For each of 7 crystals that contain selenium, the table lists the minimum optical phonon frequency and minimum direct gap. These are computed values, obtained with optB88-vdW as implemented in VASP.

| crystal | min. optical phonon at Γ (cm⁻¹) | minimum direct gap (eV) |
|---|---|---|
| Se2C (rutile) | 30.7 | 2.058 |
| Bi2Se3 (R-3m) | 40.6 | 0.228 |
| RuSe2 (Pa-3) | 130.9 | 0.580 |
| Pb3SeS2 (P-3m1) | 45.6 | 0.456 |
| HfSe2 (CdI2 type) | 90.5 | 1.422 |
| Cu2Se (Pn-3m) | -35.9 | 1.551 |
| NaLuSe2 (R-3m) | 106.3 | 2.927 |

For this set of crystals, the minimum direct gap and the minimum optical phonon frequency appear to vary independently of each other. The minimum optical phonon frequency ranges from -35.9 cm⁻¹ for Cu2Se to 130.9 cm⁻¹ for RuSe2.

If the table shows a negative phonon frequency, that frequency is in fact imaginary. The structure is then not stable in this form.